Formation energy, bulk modulus and elastic constant C13 of crystals of four elements

The table holds formation energy, bulk modulus and elastic constant C13 for 14 crystals of four elements. The values come from SevenNet-0+D3(BJ) calculations run in SevenNet 0.13.0.

\begin{tabular}{lrrrr}
\hline
crystal & structure & formation energy (eV/atom) & bulk modulus (GPa) & C13 (GPa) \\
\hline
Mg2GeSnO6 & R3 & -2.24 & 158 & 88.2 \\
Al4TeSeS2 & P3m1 & -0.64 & 26 & 12.5 \\
Sc4ZrTi2O12 & R-3 & -3.41 & 177 & 130.0 \\
Bi5AsTe3Se3 & P3m1 & -0.22 & 48 & 40.1 \\
Mg2HfGeO6 & R3 & -2.75 & 153 & 85.4 \\
Al4TeSeS2 & R3m & -0.64 & 24 & 11.2 \\
ZrPbI2O2 & P4mm & -1.92 & 42 & 19.8 \\
Cd2SiGeO6 & R3 & -1.81 & 165 & 98.3 \\
MgCdSn2O6 & R3 & -1.89 & 141 & 91.6 \\
ZrHfGe2O8 & I-4m2 & -2.64 & 199 & 129.2 \\
BaTaNO2 & P4mm & -2.45 & 152 & 95.7 \\
Sc2GaInO6 & P-6m2 & -2.65 & 167 & 116.8 \\
Mg2HfSiO6 & R3 & -3.02 & 160 & 79.1 \\
WMoSe2S2 & P-6m2 & -0.84 & 59 & 20.5 \\
\hline
\end{tabular}

Bulk modulus ranges from 24 GPa for Al4TeSeS2 (R3m) to 199 GPa for ZrHfGe2O8. The tendency is clear but not strict: a higher bulk modulus usually means a higher elastic constant C13. Mg2HfSiO6 goes against this: its bulk modulus is higher than that of MgCdSn2O6 (160 GPa against 141 GPa), yet its elastic constant C13 is lower (79.1 GPa against 91.6 GPa). The trend fails for Mg2GeSnO6 and BaTaNO2 as well: although Mg2GeSnO6 has the higher bulk modulus of the two (158 GPa, compared with 152 GPa for BaTaNO2), its elastic constant C13 of 88.2 GPa is lower than the 95.7 GPa of BaTaNO2. The mean bulk modulus is 39 GPa among the 4 crystals that contain selenium and 151 GPa among the rest. These results say nothing about whether all the crystals can be made, and some are purely hypothetical.